Calculated mean nearest-neighbour distance and surface energy of films with (11-20) faces that contain carbon

The table lists mean nearest-neighbour distance and surface energy for 15 films with (11-20) faces that contain carbon. All values were calculated with SevenNet-l3i5 in SevenNet.

\begin{tabular}{lrrrr}
\hline
crystal & crystal structure & film & mean nearest-neighbour distance (Å) & surface energy (J/m²) \\
\hline
Si3Ge3Sn2C2(11-20) & R3m & 5.6 Å & 2.1384 & 0.414 \\
KCaCO3F(11-20) & P-6m2 & 5.2 Å & 1.7980 & 0.418 \\
Al2TeC(11-20) & R3m & 10.8 Å & 2.0839 & 0.465 \\
GeSn2C(11-20) & P3m1 & 3.9 Å & 2.2489 & 0.481 \\
VTl2CS(11-20) & P-6m2 & 3.5 Å & 2.3165 & 0.652 \\
SnGeSiC(11-20) & R3m & 9.3 Å & 2.0510 & 0.880 \\
SiC3(11-20) & R3m & 8.5 Å & 1.6045 & 0.966 \\
In2CO(11-20) & P3m1 & 5.6 Å & 2.1355 & 0.988 \\
Zr2CS(11-20) & P6\_3/mmc & 8.5 Å & 2.3390 & 1.701 \\
Al4C3(11-20) & R-3m & 5.0 Å & 1.9411 & 1.757 \\
Ti3NbAl2C2(11-20) & P3m1 & 4.6 Å & 2.2202 & 2.313 \\
TaNbC2(11-20) & P-6m2 & 6.1 Å & 2.1599 & 2.423 \\
HfNbCN(11-20) & P3m1 & 6.2 Å & 2.1216 & 2.431 \\
Nb3CN2(11-20) & P-6m2 & 9.0 Å & 2.1650 & 2.528 \\
WSiC2(11-20) & P6\_3mc & 7.7 Å & 1.8991 & 2.605 \\
\hline
\end{tabular}

The mean nearest-neighbour distance and the surface energy vary independently of each other in this set, as far as can be seen. Similar mean nearest-neighbour distance does not imply similar surface energy, as shown by Si3Ge3Sn2C2(11-20) (2.1384 Å, 0.414 J/m²) and HfNbCN(11-20) (2.1216 Å, 2.431 J/m²).